**Surface energy, electron affinity, band gap and ionisation energy of films that contain indium from calculation**

Listed below are 16 films that contain indium with their surface energy, electron affinity, band gap and ionisation energy, all calculated with PBEsol in Quantum ESPRESSO 7.5.

```
crystal           crystal structure    film  surface energy (J/m²)  electron affinity (eV)  band gap (eV)  ionisation energy (eV)
AlInO3(11-20)                   R3c  10.3 Å                  1.423                    4.80          1.865                    6.67
MgGaInO4(11-20)                 R3m   6.7 Å                  1.203                    4.30          1.831                    6.13
GaInP2(110)                   I-42d   4.0 Å                  0.631                    3.76          1.751                    5.51
Al2GaIn2P5(010)                  Cm   7.9 Å                  0.810                    4.19          1.312                    5.50
GaIn3N4(010)                     Cm   3.4 Å                  1.189                    4.22          1.196                    5.42
Ga4InAs2P3(010)                  Cm   5.9 Å                  0.777                    4.90          0.278                    5.18
AlInAs2(11-20)                  R3m   8.3 Å                  0.614                    4.09          1.085                    5.17
GaInAsP(11-20)                  R3m   6.1 Å                  0.629                    4.79          0.333                    5.12
InSb(11-20)                wurtzite   6.9 Å                  0.407                    4.28          0.658                    4.94
AlInBiP(11-20)                  R3m   8.6 Å                  0.484                    3.92          0.802                    4.72
In5Sb3As2(11-20)                R3m   9.0 Å                  0.426                    3.95          0.762                    4.71
Ga2In3P5(100)                    C2  13.5 Å                  1.101                    3.57          1.126                    4.69
In2SbAs(010)                     Cm  13.4 Å                  0.479                    4.16          0.519                    4.68
ScInCu2O4(010)                 C2/m   6.5 Å                  0.976                    3.71          0.921                    4.63
ScAl2InN4(110)                 Imma   8.7 Å                  1.097                    2.94          1.435                    4.38
Sc2InN3(001)                   Immm   9.6 Å                  2.704                    3.10          0.703                    3.80
```

Values of electron affinity range from 2.94 eV for ScAl2InN4(110) up to 4.90 eV for Ga4InAs2P3(010). Crystals with a higher ionisation energy mostly have a larger electron affinity as well, though not without exceptions. For GaInP2(110) (ionisation energy 5.51 eV, electron affinity 3.76 eV) and InSb(11-20) (ionisation energy 4.94 eV, electron affinity 4.28 eV), the tendency fails: the higher ionisation energy belongs to GaInP2(110), yet its electron affinity is smaller. Splitting the table, the 3 crystals that contain scandium average 3.25 eV in electron affinity, while the others average 4.23 eV.